The table below lists the volume per atom, formation energy and net spin moment per atom of 10 crystals of three elements, all calculated with PBE+U in VASP.

| crystal | volume per atom (Å³) | formation energy (eV/atom) | net moment per atom (μB) |
|---|---|---|---|
| Gd2VB2 (Pnma) | 19.09 | 0.16 | 2.7 |
| Eu6Al22Sn (Fm-3m) | 21.86 | -0.16 | 1.5 |
| Eu2InTl2 (Pbam) | 33.43 | -0.33 | 0.0 |
| Gd4MgGa12 (Im-3m) | 20.21 | -0.49 | 0.0 |
| CdNi4O7 (C2/c) | 13.19 | -0.84 | 0.0 |
| BiVO4 (I4_1/a) | 13.17 | -2.14 | 0.0 |
| V2Mn4O9 (P-3c1) | 11.20 | -2.20 | 0.0 |
| Nb2Co2O7 (C2/c) | 15.39 | -2.38 | 0.0 |
| Ba2FeO3 (C2/c) | 17.98 | -2.47 | 0.0 |
| FeSiO3 (C2/c) | 11.73 | -2.58 | 0.8 |

Going up in formation energy, the volume per atom mostly goes up as well: a higher formation energy tends to come with a larger volume per atom. BiVO4 doesn't fit that tendency. Its formation energy is higher than that of Ba2FeO3 (-2.14 eV/atom against -2.47 eV/atom), yet its volume per atom is smaller (13.17 Å³ against 17.98 Å³).